This table covers minimum optical phonon frequency and volume per atom for 9 crystals that contain copper. The numbers come from calculations. They were run in the unnamed plane-wave code with HSE06.

```json
[
  {"crystal": "BaNiCu2 (R3m)", "min. optical phonon at Γ (cm⁻¹)": 42.48, "volume per atom (Å³)": 21.1},
  {"crystal": "Ga3CuP2Te2 (P-4m2)", "min. optical phonon at Γ (cm⁻¹)": 50.31, "volume per atom (Å³)": 23.8},
  {"crystal": "GaCuSe2 (I-42d)", "min. optical phonon at Γ (cm⁻¹)": 63.92, "volume per atom (Å³)": 22.2},
  {"crystal": "Al2CuAsSe2 (I-4m2)", "min. optical phonon at Γ (cm⁻¹)": 66.55, "volume per atom (Å³)": 22.3},
  {"crystal": "CuAg (Pmmn)", "min. optical phonon at Γ (cm⁻¹)": 67.22, "volume per atom (Å³)": 15.1},
  {"crystal": "ZnCu2PbS4 (I-42m)", "min. optical phonon at Γ (cm⁻¹)": 68.95, "volume per atom (Å³)": 20.8},
  {"crystal": "Zr3Al3Cu2Pt (P-62m)", "min. optical phonon at Γ (cm⁻¹)": 122.18, "volume per atom (Å³)": 17.0},
  {"crystal": "Al2Ni3Cu (P4/mmm)", "min. optical phonon at Γ (cm⁻¹)": 145.44, "volume per atom (Å³)": 11.5},
  {"crystal": "AlCu2Mo (P4/mmm)", "min. optical phonon at Γ (cm⁻¹)": 151.53, "volume per atom (Å³)": 13.2}
]
```

A higher minimum optical phonon frequency mostly goes with a smaller volume per atom. The link is not strict. Not every pair fits. Al2CuAsSe2 has the higher minimum optical phonon frequency, 66.55 cm⁻¹ compared with 42.48 cm⁻¹ for BaNiCu2. Its volume per atom, 22.3 Å³, is larger than the 21.1 Å³ of BaNiCu2. AlCu2Mo has the highest minimum optical phonon frequency in the table, at 151.53 cm⁻¹. BaNiCu2 has the lowest, at 42.48 cm⁻¹. Consider the crystals that contain aluminium. There are 4 of them. On average their minimum optical phonon frequency is 121.42 cm⁻¹, against 58.58 cm⁻¹ for the others. Compare Al2CuAsSe2 with CuAg. The minimum optical phonon frequency is almost equal, 66.55 cm⁻¹ against 67.22 cm⁻¹. The volume per atom is not: 22.3 Å³ against 15.1 Å³.

Keep one limit in mind. The calculations do not show which crystals can be made. Some exist only in theory.